Calculated band gap, surface energy and ionisation energy of films that contain oxygen

For 8 films that contain oxygen, band gap, surface energy and ionisation energy were computed at the PBEsol level using the unnamed code and are summarized in the table.

| crystal | crystal structure | film | band gap (eV) | surface energy (J/m²) | ionisation energy (eV) |
|---|---|---|---|---|---|
| LaBiTeO2(100) | I4mm | 6.1 Å | 0.20 | 0.9 | 4.48 |
| ScGaCu2O4(11-20) | P-3m1 | 4.6 Å | 0.80 | 1.1 | 4.37 |
| CdSnO3(11-20) | R3c | 5.5 Å | 0.99 | 1.1 | 6.39 |
| AlWO4(110) | C2/m | 4.8 Å | 1.02 | 1.4 | 5.03 |
| Hf2N2O(100) | C2/m | 11.1 Å | 1.78 | 1.7 | 4.80 |
| HfTiO4(010) | Pc | 14.8 Å | 2.96 | 1.5 | 7.34 |
| ZrO2(001) | Pnma | 14.5 Å | 3.83 | 0.8 | 6.20 |
| Lu2Si2O7(110) | C2/m | 15.8 Å | 4.10 | 1.1 | 6.62 |

A higher ionisation energy is mostly accompanied by a larger band gap. Compared with Hf2N2O(100), CdSnO3(11-20) has a higher ionisation energy (6.39 eV against 4.80 eV), while its band gap is smaller (0.99 eV against 1.78 eV). Lu2Si2O7(110) has the largest band gap in the table (4.10 eV), and LaBiTeO2(100) has the smallest band gap (0.20 eV).